Calculations with LAK in VASP 6.6.1 supplied the density of states near the Fermi level and maximum atomic spin moment shown below for 9 crystals of space group Pm-3m. The geometries were taken from an earlier relaxation with PBEsol.

| crystal | DOS within 0.2 eV of the Fermi level (states/eV per atom) | max. spin moment of an atom (μB) |
|---|---|---|
| Fe4P | 0.53 | 3.44 |
| Li3VTe4 | 0.87 | 3.37 |
| Mn3ZnC | 0.45 | 3.23 |
| Fe4C | 0.61 | 3.13 |
| Fe4N | 0.49 | 3.02 |
| ZnFe3C | 0.68 | 2.53 |
| AlFe3Ge | 0.78 | 2.50 |
| AlFe3C | 0.63 | 2.23 |
| ZnCo3C | 0.46 | 1.68 |

- In this table the largest maximum atomic spin moment belongs to Fe4P (3.44 μB) and the smallest to ZnCo3C (1.68 μB).
- No consistent connection between the density of states near the Fermi level and the maximum atomic spin moment can be seen among these crystals.
- Among the entries, 5 crystals contain carbon. Their mean maximum atomic spin moment is 2.56 μB, while that of the others is 3.08 μB.